I ran PET-OMat-S calculations in UPET 0.3.1 for 9 crystals of space group P-6m2, and the table gives the resulting elastic constant C12 and elastic constant C11.

```
crystal    C12 (GPa)  C11 (GPa)
In3BrCl2       15.15      17.66
Ba3BiP         26.86      26.84
BaSrMn2O6      58.88     143.51
Al3Co          77.58     139.25
Y2MnFeO6      109.13     230.72
InNi9Sn2      110.01     117.75
TiNbC2        126.36     364.92
Ni2CuRu       144.96     309.79
TaMo5N6       202.57     553.62
```

As a rule, though not without exceptions, a higher elastic constant C12 goes together with a higher elastic constant C11 in this table. This does not hold for InNi9Sn2 and BaSrMn2O6. Although the elastic constant C12 of InNi9Sn2 is higher (110.01 GPa compared with 58.88 GPa), its elastic constant C11 is lower (117.75 GPa compared with 143.51 GPa). Of the crystals listed, TaMo5N6 has the highest elastic constant C12, at 202.57 GPa, while In3BrCl2 has the lowest, at 15.15 GPa.